### Point defects in crystals that contain germanium: maximum atomic spin moment, distance to the site's neighbours, density of states near the Fermi level and change in volume per atom

The table below lists the maximum atomic spin moment, distance to the site's neighbours, density of states near the Fermi level and change in volume per atom of 7 point defects in crystals that contain germanium, all calculated at the r2SCAN+rVV10 level with the unnamed code.

```
crystal    crystal structure                      defect  max. spin moment of an atom (μB)  mean distance to neighbours (Å)  DOS within 0.4 eV of the Fermi level (states/eV per atom)  change in volume (%)
MnGe2Te4                R-3m  Sn-doped, cell of 28 atoms                              4.04                             2.93                                                       0.37                   2.0
Ge2Sb2Te5              P-3m1  Cr-doped, cell of 36 atoms                              3.63                             2.86                                                       0.18                  -1.5
FeCo2Ge              Heusler  Ga-doped, cell of 32 atoms                              3.12                             2.48                                                       0.21                  -0.3
MnAlGe                P4/nmm  Sn-doped, cell of 24 atoms                              2.71                             2.73                                                       0.36                   2.5
Fe3Ge                  Fm-3m  Al-doped, cell of 32 atoms                              2.70                             2.49                                                       0.78                   0.2
FeGe2                 I4/mcm  Sn-doped, cell of 24 atoms                              2.05                             2.95                                                       0.40                   3.0
BaCo2Ge2              I4/mmm                      25% Zn                              1.32                             2.49                                                       0.58                   5.1
```

A larger maximum atomic spin moment tends to go with a lower density of states near the Fermi level in this table. The tendency does not hold for Sn-doped MnGe2Te4 and Ga-doped FeCo2Ge. Although the maximum atomic spin moment of Sn-doped MnGe2Te4 is larger (4.04 μB as against 3.12 μB), its density of states near the Fermi level of 0.37 states/eV per atom is higher than the 0.21 states/eV per atom of Ga-doped FeCo2Ge. Of the crystals in the table, Al-doped Fe3Ge has the highest density of states near the Fermi level, at 0.78 states/eV per atom, and Cr-doped Ge2Sb2Te5 the lowest, at 0.18 states/eV per atom.